### Log entry, point defects in crystals that contain silicon: change in volume per atom and distance to the site's neighbours

We ran PBE calculations in CP2K on 11 point defects in crystals that contain silicon and collected their change in volume per atom and distance to the site's neighbours in the table below.

```json
[
  {"crystal": "Si7Ge", "crystal structure": "P-43m", "defect": "Al-doped, cell of 64 atoms", "change in volume (%)": 0.196, "mean distance to neighbours (Å)": 2.43},
  {"crystal": "SiGe7", "crystal structure": "P3m1", "defect": "In-doped, cell of 32 atoms", "change in volume (%)": 1.484, "mean distance to neighbours (Å)": 2.61},
  {"crystal": "Si3N4", "crystal structure": "I-43d", "defect": "12.5% O", "change in volume (%)": 1.939, "mean distance to neighbours (Å)": 1.83},
  {"crystal": "Ti2PtIrSi4", "crystal structure": "Pm", "defect": "25% Hf, +1.5% biaxial strain in the (100) plane", "change in volume (%)": 1.742, "mean distance to neighbours (Å)": 2.85},
  {"crystal": "Si2GeC", "crystal structure": "P3m1", "defect": "11.1% N", "change in volume (%)": 0.481, "mean distance to neighbours (Å)": 2.09},
  {"crystal": "SiGe", "crystal structure": "P-6m2", "defect": "6.25% In", "change in volume (%)": 1.926, "mean distance to neighbours (Å)": 2.58},
  {"crystal": "W3MoSi6Ge2", "crystal structure": "Imm2", "defect": "8.33% Zn", "change in volume (%)": 0.669, "mean distance to neighbours (Å)": 2.67},
  {"crystal": "V3Co4MoSi4", "crystal structure": "P-43m", "defect": "25% Ga", "change in volume (%)": 1.348, "mean distance to neighbours (Å)": 2.43},
  {"crystal": "SiGe2Sn", "crystal structure": "P-4m2", "defect": "12.5% Ga", "change in volume (%)": 0.537, "mean distance to neighbours (Å)": 2.52},
  {"crystal": "CoNiSi4", "crystal structure": "Pmmn", "defect": "Pt-doped, cell of 24 atoms", "change in volume (%)": 3.615, "mean distance to neighbours (Å)": 2.48},
  {"crystal": "WMo2Si6", "crystal structure": "C222", "defect": "16.7% Al", "change in volume (%)": 1.981, "mean distance to neighbours (Å)": 2.66}
]
```

In this table, the change in volume per atom and the distance to the site's neighbours show no clear relation to each other. If we take only the 6 crystals that contain germanium, the change in volume per atom averages 0.882 %. Over the remaining crystals it averages 2.125 %.